### A table of density of states near the Fermi level and minimum optical phonon frequency for crystals of space group P6_3/mmc

The table below lists the density of states near the Fermi level and minimum optical phonon frequency of 8 crystals of space group P6_3/mmc, calculated with LDA in SIESTA.

```
crystal	DOS within 0.2 eV of the Fermi level (states/eV per atom)	min. optical phonon at Γ (cm⁻¹)
Ir2Si	0.5	-146
BaInP	0.4	-67
PdIrGe	0.5	-44
GaTe	0.0	20
NbTe2	0.8	33
SrRhAs	0.9	65
Nb2AlC	0.4	86
Ti2AlC	0.3	101
```

Sorting by density of states near the Fermi level does not sort the crystals by minimum optical phonon frequency in any clear way, so the two seem unrelated in this table. The minimum optical phonon frequency ranges from -146 cm⁻¹ for Ir2Si up to 101 cm⁻¹ for Ti2AlC.

In this table, a negative frequency stands for an imaginary one, which means the structure is not stable in this form.